Listed below are the calculated density of states near the Fermi level, distance to the site's neighbours and change in volume per atom of 12 point defects in crystals that contain tin. All values come from r2SCAN calculations carried out in VASP.

| crystal | crystal structure | defect | DOS within 0.4 eV of the Fermi level (states/eV per atom) | mean distance to neighbours (Å) | change in volume (%) |
|---|---|---|---|---|---|
| CoCuSn2 | P-3m1 | 25% Zn | 0.52 | 2.694 | 2.95 |
| CuAg5Sn2 | P2_1/m | 25% Bi | 0.25 | 3.051 | 2.64 |
| Cu2AuPd6Sn3 | Pmmm | 25% Ga | 0.41 | 2.827 | 1.49 |
| Li2ZnPd4Sn | R-3m | Ag-doped, cell of 32 atoms | 0.35 | 2.742 | 1.31 |
| SnSb2Te2Se2 | R-3m | Bi-doped, cell of 28 atoms | 0.43 | 2.971 | 1.01 |
| SnSb | rock salt | Bi-doped, cell of 32 atoms | 0.43 | 3.128 | 0.83 |
| Si2Sn | P3m1 | Sb-doped, cell of 36 atoms | 0.18 | 2.601 | 0.05 |
| CdSnTe3 | R3m | 25% Sb | 0.53 | 3.089 | 0.05 |
| PtSn | NiAs type | In-doped, cell of 32 atoms | 0.36 | 2.783 | 0.01 |
| LaSn3 | Cu3Au type | Ce-doped, cell of 32 atoms | 0.66 | 3.351 | -0.80 |
| Hf2SnC | P6_3/mmc | O-doped, cell of 32 atoms | 0.34 | 2.315 | -0.86 |
| Si5Sn | P3m1 | B-doped, cell of 36 atoms | 0.06 | 2.245 | -2.47 |

As a general tendency, the distance to the site's neighbours is larger where the density of states near the Fermi level is higher. The tendency does not hold for every pair. For CoCuSn2 with 25% Zn, the density of states near the Fermi level is higher than for CuAg5Sn2 with 25% Bi (0.52 states/eV per atom and 0.25 states/eV per atom), but the distance to the site's neighbours is smaller (2.694 Å and 3.051 Å). Of all crystals listed, Ce-doped LaSn3 has the largest distance to the site's neighbours (3.351 Å), while B-doped Si5Sn has the smallest (2.245 Å).